Listed below are 8 films with (001) faces that contain oxygen together with their minimum direct gap, electron affinity and ionisation energy. All values were calculated with PBE using SIESTA 5.4.2. The calculations were done on structures that had previously been relaxed with PBEsol.

```
crystal       crystal structure    film  minimum direct gap (eV)  electron affinity (eV)  ionisation energy (eV)
SnSO(001)                 P2_13   5.7 Å                      0.5                   5.396                    5.85
TiO2(001)              I4_1/amd   7.2 Å                      1.9                   4.448                    6.00
AlGaO3(001)                C2/m  22.2 Å                      2.0                   4.681                    6.63
MgTa2O6(001)           P4_2/mnm  18.4 Å                      2.7                   4.603                    7.30
HfTiO4(001)                P2_1  15.2 Å                      2.8                   1.190                    3.93
NaVO3(001)                 C2/c  11.1 Å                      3.0                   3.613                    6.61
WPbO4(001)               I4_1/a   8.9 Å                      3.1                   3.844                    6.81
LaScO3(001)                Pnma   5.6 Å                      3.5                   1.853                    5.32
```

In general, the electron affinity is smaller where the minimum direct gap is larger. An exception is found for WPbO4(001) and HfTiO4(001): the minimum direct gap of WPbO4(001) is larger (3.1 eV against 2.8 eV), yet its electron affinity is larger (3.844 eV against 1.190 eV).